**Calculated shear modulus and Fermi velocity of crystals that contain carbon**

For 8 crystals that contain carbon, the shear modulus and Fermi velocity were calculated with LDA using CP2K, and the results are given below.

| crystal | structure | shear modulus (GPa) | mean Fermi velocity (×10⁵ m/s) |
|---|---|---|---|
| TiVCN | P4/mmm | 224 | 5.08 |
| Ti2CO | R-3m | 162 | 5.13 |
| ZrC | rock salt | 180 | 5.63 |
| B2TeC | P3m1 | 47 | 5.74 |
| SnC | rock salt | 109 | 6.48 |
| GeC | rock salt | 117 | 6.78 |
| Si3C | R-3m | 52 | 6.95 |
| Cu2C | antifluorite | 76 | 7.04 |

Where the shear modulus is higher, the Fermi velocity is mostly lower. GeC and B2TeC go against this tendency. The shear modulus of GeC is higher (117 GPa against 47 GPa), yet its Fermi velocity is higher: 6.78 ×10⁵ m/s against 5.74 ×10⁵ m/s. At 224 GPa, the shear modulus of TiVCN is the highest in the table. The lowest is that of B2TeC, at 47 GPa.